The effective electron mass and longitudinal speed of sound of crystals that contain cadmium

Using the unnamed code at the HSE06 level, we calculated the effective electron mass and longitudinal speed of sound of 9 crystals that contain cadmium. The table summarizes the results.

| crystal | structure | electron mass (mₑ) | longitudinal speed of sound (km/s) |
|---|---|---|---|
| ZrCdN2 | P3m1 | 0.29 | 6.169 |
| ZnGa2CdCu2S6 | P1 | 0.19 | 5.106 |
| CdCuAgSiS4 | I-4 | 0.22 | 4.770 |
| LiCdAgSiS4 | I-4 | 0.27 | 4.598 |
| NaCdAgSiS4 | I-4 | 0.26 | 4.476 |
| Mg2Cd2TeS3 | Cm | 0.21 | 4.403 |
| MgCdSe2 | P-4m2 | 0.17 | 4.032 |
| Cd2SeO | P-4m2 | 0.10 | 3.865 |
| Mg2Cd2Te3S | Cm | 0.17 | 3.706 |

A larger effective electron mass mostly goes with a higher longitudinal speed of sound. Compared with ZnGa2CdCu2S6, NaCdAgSiS4 has a larger effective electron mass, 0.26 mₑ against 0.19 mₑ, and nevertheless a lower longitudinal speed of sound, 4.476 km/s against 5.106 km/s. Crystals that contain magnesium, 3 in number, average 4.047 km/s in longitudinal speed of sound, while the rest average 4.831 km/s.